UPET calculations at the PET-MAD-S 1.6 level gave the density, mean nearest-neighbour distance and formation energy of 7 crystals of space group P4/nmm that contain fluorine shown in the table. Unlike the other columns, the mean atomic mass is not calculated but taken from the formula.

```
crystal     mean atomic mass (u)  density (g/cm³)  mean nearest-neighbour distance (Å)  formation energy (eV/atom)
BaBrF                         79              5.1                                2.919                      −3.528
PbBrF                        102              7.5                                2.772                      −1.942
PbClF                         87              7.1                                2.725                      −2.057
BaCdPF                        75              5.5                                2.670                      −2.074
SrCdF4                        46              5.3                                2.401                      −3.377
CaHgF4                        53              6.3                                2.375                      −2.953
CsRbNaScF6                    40              4.1                                2.250                      −3.619
```

BaBrF has the largest mean nearest-neighbour distance (2.919 Å) and CsRbNaScF6 the smallest (2.250 Å). A higher mean atomic mass usually goes together with a larger mean nearest-neighbour distance in this table. This does not hold for PbBrF and BaBrF: PbBrF has the higher mean atomic mass of the two, 102 u compared with 79 u, while its mean nearest-neighbour distance of 2.772 Å is smaller than the 2.919 Å of BaBrF.